Values of density, Fermi velocity and density of states near the Fermi level calculated for crystals of four elements

For 6 crystals of four elements, the density, Fermi velocity and density of states near the Fermi level were calculated with LDA. The calculations were performed with SIESTA 5.4.2, and the results are collected in the table.

```
crystal   structure  density (g/cm³)  mean Fermi velocity (×10⁵ m/s)  DOS within 0.2 eV of the Fermi level (states/eV per atom)
HfTiCN          R3m             10.0                             6.8                                                      0.291
InCoCuPd      F-43m             10.5                             2.6                                                      1.131
KGaSeO         Pmm2              3.9                             3.9                                                      0.228
VGeSnC         P3m1              6.2                             5.0                                                      0.599
TaCoNiRu       Pmmm             13.5                             2.7                                                      1.017
AlCoCuIr       P3m1             11.7                             2.2                                                      0.936
```

With 13.5 g/cm³, TaCoNiRu has the highest density of all crystals in the table, whereas the density of KGaSeO is lowest, at 3.9 g/cm³. The densities of states near the Fermi level and densities in the table are broadly correlated: crystals with a higher density of states near the Fermi level mostly show a higher density.

Counter to this tendency, the density of InCoCuPd (10.5 g/cm³) is lower than that of TaCoNiRu (13.5 g/cm³), even though the density of states near the Fermi level of InCoCuPd is higher (1.131 states/eV per atom vs 1.017 states/eV per atom). A mean density of 11.9 g/cm³ is obtained for the 3 crystals that contain cobalt, compared with 6.7 g/cm³ for the rest.

The volumes obtained with LDA are, as a rule, slightly smaller than the measured ones, which makes the densities slightly too high.